## Calculated volume per atom and density of crystals that contain sulfur

For 11 crystals that contain sulfur, the volume per atom and density were calculated with CHGNet 0.3.0 in the chgnet package. The results follow. The mean atomic mass is not a computed result. It follows from the chemical formula.

```
crystal	mean atomic mass (u)	volume per atom (Å³)	density (g/cm³)
FeS (NiAs type)	43.95	12.08	6.041
NbS (NiAs type)	62.48	15.81	6.561
Mg2Cd2TeS3 (Pmmm)	62.15	21.73	4.750
ZnAlGaS4 (I-4)	41.48	21.76	3.165
ZnAg2SnS4 (I-42m)	66.01	23.59	4.646
ZnCdHgS3 (P3m1)	79.09	24.40	5.382
Na6GeS (P-6m2)	30.33	24.86	2.026
La8Se3S3N4 (Pm)	83.36	25.90	5.344
BaAg2SnS4 (I222)	75.00	25.90	4.809
Sn3Se2S (P-3m1)	91.02	26.84	5.632
HgS (zinc blende)	116.33	26.99	7.156
```

No crystal in the table exceeds the volume per atom of HgS, which is 26.99 Å³. None falls below that of FeS, which is 12.08 Å³. Crystals with a larger volume per atom tend to have a higher mean atomic mass as well. The trend does not hold for Na6GeS against NbS. Although Na6GeS has a larger volume per atom, 24.86 Å³ compared with 15.81 Å³, its mean atomic mass of 30.33 u is lower than the 62.48 u of NbS. With almost equal volumes per atom, 24.40 Å³ for ZnCdHgS3 and 24.86 Å³ for Na6GeS, the two crystals still differ markedly in mean atomic mass: 79.09 u against 30.33 u.